The table lists 6 crystals of two elements. For each, the maximum zone-centre phonon frequency without LO shift, transverse speed of sound, elastic constant C33 and longitudinal speed of sound come from PBE calculations run in the unnamed plane-wave code.

```
crystal        max. phonon at Γ, no LO shift (cm⁻¹)  transverse speed of sound (km/s)  C33 (GPa)  longitudinal speed of sound (km/s)
WO3 (P6/mmm)                                 944.40                               4.2     561.08                               7.226
CdS (P6_3mc)                                 280.85                               1.9      87.21                               4.080
TiO2 (rutile)                                770.69                               5.1     473.49                               9.233
WN (wurtzite)                                697.80                               2.3     647.44                               5.341
GeO2 (rutile)                                787.12                               4.6     501.66                               7.857
NiAg (P4/mmm)                                222.44                               2.1     153.93                               4.436
```

On the whole, the transverse speed of sound is higher where the maximum zone-centre phonon frequency without LO shift is higher. Compare WO3 with TiO2: maximum zone-centre phonon frequency without LO shift 944.40 cm⁻¹ against 770.69 cm⁻¹, transverse speed of sound 4.2 km/s against 5.1 km/s. The maximum zone-centre phonon frequency without LO shift of WO3 is higher, and still its transverse speed of sound is lower. For the 3 crystals that contain oxygen, the maximum zone-centre phonon frequency without LO shift averages 834.07 cm⁻¹. The remaining crystals average 400.36 cm⁻¹.